The following 17 sheets that contain sulfur are listed with their effective hole mass and ionisation energy, as calculated with r2SCAN+D3(BJ) in the program VASP 6.6.1.

```
crystal            form  hole mass (mₑ)  ionisation energy (eV)
InS        single layer             4.1                   6.633
GaInS3     single layer             0.8                   7.103
HfTiS4     single layer             0.2                   6.411
WMoTe2S2       2 layers             2.7                   5.139
SnS2           2 layers             0.4                   7.068
ZrSeS      single layer             0.2                   6.199
Sb4Se3S3       2 layers             0.9                   5.454
TiSn2S6        2 layers             0.3                   6.734
WS2            4 layers             0.7                   5.286
ZnPS3          2 layers             0.5                   6.300
LuBiS2O    single layer             0.1                   4.891
ZrS2           2 layers             0.3                   6.760
Sb2S3          3 layers             3.0                   5.603
W2SeS3         2 layers             1.0                   5.061
ZrHf2TiS8  single layer             0.2                   6.578
GaInSeS        2 layers             1.7                   6.002
Cu2SO4     single layer             2.1                   5.458
```

- Among these crystals, the effective hole mass is largest for InS and smallest for LuBiS2O, at 4.1 mₑ and 0.1 mₑ respectively.
- No consistent pattern links the ionisation energy to the effective hole mass in these data.
- A mean effective hole mass of 2.2 mₑ is found for the 3 crystals that contain indium, against 0.9 mₑ for all other entries.